Results for point defects in crystals that contain oxygen: maximum atomic spin moment and density of states near the Fermi level

The maximum atomic spin moment and density of states near the Fermi level in the following table are calculated values. They were obtained with PBEsol in CP2K for 12 point defects in crystals that contain oxygen. Before these calculations, the structures had been relaxed with another method, r2SCAN.

| crystal | crystal structure | defect | max. spin moment of an atom (μB) | DOS within 0.4 eV of the Fermi level (states/eV per atom) |
|---|---|---|---|---|
| CaRuO3 | Pnma | S-doped, cell of 40 atoms | 0.00 | 0.78 |
| Ba6Bi3O2 | I4/mmm | Mo-doped, cell of 33 atoms | 0.00 | 0.68 |
| BaRu2O6 | P-31m | Co-doped, cell of 27 atoms | 0.00 | 0.64 |
| Ti2O3 | R-3c | Mn-doped, cell of 40 atoms | 4.38 | 0.46 |
| IrO2 | P4_2/mnm | Cr-doped, cell of 24 atoms | 2.56 | 0.45 |
| BaCoO3 | P6_3/mmc | Ba vacancy, cell of 29 atoms | 0.98 | 0.39 |
| Sr2AlMoO6 | Fm-3m | Sr vacancy, cell of 39 atoms | 0.29 | 0.32 |
| Sr2HfCrO6 | Fm-3m | Sb-doped, cell of 40 atoms | 2.40 | 0.25 |
| BaFeO3 | P6_3/mmc | Mn-doped, cell of 30 atoms | 3.82 | 0.20 |
| Sr2TiNbO6 | P4/mmm | Mn-doped, cell of 40 atoms | 4.41 | 0.20 |
| Ba2MnMoO6 | Fm-3m | 12.5% Rb | 4.46 | 0.18 |
| HfTi2VO8 | Cmm2 | Ga-doped, cell of 24 atoms | 1.03 | 0.15 |

The density of states near the Fermi level ranges from 0.15 states/eV per atom for Ga-doped HfTi2VO8 to 0.78 states/eV per atom for S-doped CaRuO3. Crystals with a larger maximum atomic spin moment tend to have a lower density of states near the Fermi level. Not every pair fits. Take Mn-doped Ti2O3 (maximum atomic spin moment 4.38 μB, density of states near the Fermi level 0.46 states/eV per atom) and Ga-doped HfTi2VO8 (maximum atomic spin moment 1.03 μB, density of states near the Fermi level 0.15 states/eV per atom): Mn-doped Ti2O3 has the larger maximum atomic spin moment, yet its density of states near the Fermi level is higher. Likewise, Cr-doped IrO2 has a larger maximum atomic spin moment than the Sr vacancy in Sr2AlMoO6 (2.56 μB and 0.29 μB), although the density of states near the Fermi level of Cr-doped IrO2, 0.45 states/eV per atom, is higher than the 0.32 states/eV per atom found for the Sr vacancy in Sr2AlMoO6. Mn-doped Ti2O3 and Ba2MnMoO6 with 12.5% Rb have nearly the same maximum atomic spin moment (4.38 μB and 4.46 μB), but their density of states near the Fermi level differs clearly: 0.46 states/eV per atom against 0.18 states/eV per atom.